**Calculated values for point defects in crystals that contain hafnium: gap between filled and empty levels and maximum atomic spin moment**

Collected below are the gap between filled and empty levels and maximum atomic spin moment of 13 point defects in crystals that contain hafnium, obtained from PBEsol calculations carried out with SIESTA. For the structures themselves, a prior relaxation with r2SCAN was used.

| crystal | crystal structure | defect | gap between filled and empty levels (eV) | max. spin moment of an atom (μB) |
|---|---|---|---|---|
| ZrHfGe2O8 | I-4 | In-doped, cell of 24 atoms | 0.00 | 0.11 |
| Sr2HfSnO6 | I4/m | In-doped, cell of 40 atoms | 0.00 | 0.09 |
| ZrHfO4 | I4_1/a | Zr vacancy, cell of 23 atoms | 0.00 | 0.73 |
| HfSiSn2O8 | Immm | Sn vacancy, cell of 23 atoms | 0.00 | 0.54 |
| Zr3HfO8 | P-42m | 16.7% Y | 0.00 | 0.07 |
| HfPbO3 | R3c | Al-doped, cell of 30 atoms | 0.09 | 0.36 |
| HfO2 | P2_1/c | 12.5% N | 0.12 | 0.58 |
| ZrHf3O8 | Amm2 | Hf vacancy (site 1 of 2), cell of 23 atoms | 0.17 | 0.70 |
| Hf3Ge3N8 | Imm2 | C-doped, cell of 28 atoms | 0.19 | 0.53 |
| Hf2N2O | C2/m | 8.33% C | 0.23 | 0.33 |
| ZrHfSi2O8 | P-4m2 | 6.25% N | 0.54 | 0.81 |
| La4Zr3HfO14 | R-3m | F-doped, cell of 44 atoms | 0.56 | 0.22 |
| HfSiO4 | I4_1/amd | Br-doped, cell of 36 atoms | 0.82 | 0.35 |

No clear relation between maximum atomic spin moment and gap between filled and empty levels emerges from this table. Taken together, the 3 crystals that contain silicon reach a mean gap between filled and empty levels of 0.45 eV. For the remaining crystals the mean is 0.14 eV.